Outward shift of the neighbours and maximum shift of a host atom of point defects in crystals that contain molybdenum

The table below lists the outward shift of the neighbours and maximum shift of a host atom of 10 point defects in crystals that contain molybdenum, all calculated with PET-OMat-S in UPET 0.3.1.

```
crystal   crystal structure                                                                             defect  mean outward shift of neighbours (Å)  max. shift of a host atom (Å)
WMoTe4                    –                                          Mo-on-W antisite, sheet, cell of 36 atoms                                  0.00                           0.01
MoN                P6_3/mmc                                         Mo vacancy (site 1 of 2), cell of 31 atoms                                  0.01                           0.18
AlPtMo6                Pm-3                                                Pt-on-Al antisite, cell of 32 atoms                                  0.01                           0.01
TiAl4Mo                Amm2  Al vacancy (site 2 of 4), −1% biaxial strain in the (010) plane, cell of 35 atoms                                 -0.05                           0.14
TaWMo2P4               Amm2                           P vacancy (next to 3 Mo, 2 Ta and 1 W), cell of 23 atoms                                  0.01                           0.07
WMoSi3Ge               P4mm                                                Ge-on-Mo antisite, cell of 24 atoms                                  0.07                           0.10
TiNbMo2                C2/m                                                Ti-on-Mo antisite, cell of 32 atoms                                  0.01                           0.10
MoSe2                     –                                                Mo vacancy, sheet, cell of 35 atoms                                 -0.04                           0.05
RuMoP                 P-62m                                                Ru-on-Mo antisite, cell of 27 atoms                                  0.00                           0.03
TaMoN2             P6_3/mmc                                                        N vacancy, cell of 31 atoms                                  0.01                           0.04
```

The outward shift of the neighbours and the maximum shift of a host atom do not appear to be related in any clear way for these crystals.